For 10 crystals that contain titanium, the table gives the density, formation energy and mean nearest-neighbour distance as we calculate them with PET-OMat-S, using UPET 0.3.1.

| crystal | structure | density (g/cm³) | formation energy (eV/atom) | mean nearest-neighbour distance (Å) |
|---|---|---|---|---|
| ZrTi7N4 | Cm | 5.2 | −1.33 | 2.092 |
| TiNb2N3 | Cmcm | 7.2 | −1.27 | 2.188 |
| TiNb3N4 | Pmm2 | 7.5 | −1.23 | 2.194 |
| Zr2TiTaN2 | Amm2 | 8.3 | −1.20 | 2.159 |
| Hf3Ti2Ge3 | P6_3/mcm | 9.9 | −0.74 | 2.711 |
| TiRu | Imma | 8.4 | −0.53 | 2.614 |
| Ti2Ga3 | P4/m | 6.4 | −0.46 | 2.672 |
| TiAu3 | I4/mmm | 15.3 | −0.32 | 2.864 |
| Ti3Sn | P6_3/mmc | 6.0 | −0.31 | 2.921 |
| LiMg14Ti | Amm2 | 1.9 | 0.05 | 3.085 |

Crystals with a higher formation energy mostly have a larger mean nearest-neighbour distance as well. The tendency does not hold for Zr2TiTaN2 and TiNb2N3. Although Zr2TiTaN2 has the higher formation energy of the two, −1.20 eV/atom against −1.27 eV/atom, its mean nearest-neighbour distance of 2.159 Å is smaller than the 2.188 Å of TiNb2N3. The 4 crystals that contain nitrogen have a mean formation energy of −1.26 eV/atom, the others one of −0.39 eV/atom. The formation energy ranges from −1.33 eV/atom for ZrTi7N4 to 0.05 eV/atom for LiMg14Ti.